Listed are 9 crystals of space group P4mm with their volume per atom, Debye temperature, elastic constant C13 and elastic constant C12, each calculated with MACE-MPA-0 in MACE 0.3.16. Whether every one of these crystals can be made is not settled by such calculations. Some exist only on paper.

```
crystal      volume per atom (Å³)  elastic Debye temperature (K)  C13 (GPa)  C12 (GPa)
TiCo3Ru3Mo                   13.1                          449.0        192        169
TiAlNiRh                     13.5                          387.6        156        163
TaAl3Rh2                     14.6                          355.5        148        176
Ti3Ta2CuPt4                  15.6                          304.7        150        142
Th2SbIO2                     21.7                          297.2         93         86
Th2AsIO2                     21.1                          279.1         68         52
Th2BiIO2                     22.5                          219.9         41         70
ZnPdRuPb                     16.9                          198.9         98         98
TiTaNb2                      18.0                          146.2        124        113
```

- On the whole, the Debye temperature falls as the volume per atom rises, though not in every case.
- The tendency does not hold for Th2SbIO2 and ZnPdRuPb: the volume per atom of Th2SbIO2 is larger (21.7 Å³ against 16.9 Å³), but its Debye temperature, 297.2 K, is higher than that of ZnPdRuPb, 198.9 K.
- In the table, the highest Debye temperature belongs to TiCo3Ru3Mo (449.0 K) and the lowest Debye temperature to TiTaNb2 (146.2 K).